Crystals that contain sulfur compared by densities of states near the Fermi level

The values in the following table, the densities of states near the Fermi level of 19 crystals that contain sulfur, were obtained from LDA calculations in FLEUR. The calculations use crystal structures that had already been relaxed with another method, r2SCAN+rVV10. Only the mean atomic mass is not a calculated result. It is obtained from the formula. Calculations of this kind do not tell us whether all of these crystals can actually be made, and some of them exist only on paper.

\begin{tabular}{lrrr}
\hline
crystal & structure & mean atomic mass (u) & DOS within 0.2 eV of the Fermi level (states/eV per atom) \\
\hline
VS2 & P6\_3mc & 38 & 0.84 \\
BS & wurtzite & 21 & 0.34 \\
Sn2CS2 & I4/mmm & 63 & 0.28 \\
WPbSe2S2 & P3m1 & 102 & 0.36 \\
Cd4Se3S & P4/mmm & 90 & 0.29 \\
PtWS4 & P-3m1 & 85 & 0.20 \\
TaReSe2S2 & P3m1 & 98 & 0.73 \\
WSnSe2S2 & P3m1 & 87 & 0.26 \\
Ga2Ge2S5 & P-3m1 & 49 & 0.12 \\
Hf2CS2 & I4/mmm & 87 & 0.15 \\
PtReS4 & C2/m & 85 & 0.51 \\
VS2 & P6\_3/mmc & 38 & 0.94 \\
MoS2 & R-3m & 53 & 0.48 \\
HgS & rock salt & 116 & 0.48 \\
BS & NiAs type & 21 & 0.19 \\
ZnS & rock salt & 49 & 0.27 \\
Hf2TeS3 & P3m1 & 97 & 0.38 \\
ReMoSe2S2 & P3m1 & 84 & 0.63 \\
PtMoS4 & C2/m & 70 & 0.52 \\
\hline
\end{tabular}

Among these crystals, Ga2Ge2S5 has the lowest density of states near the Fermi level, 0.12 states/eV per atom, and VS2 (P6_3/mmc) the highest, 0.94 states/eV per atom. In this table, the density of states near the Fermi level and the mean atomic mass show no clear relation to each other. The 3 crystals that contain rhenium have a mean density of states near the Fermi level of 0.62 states/eV per atom, against 0.38 states/eV per atom for the others.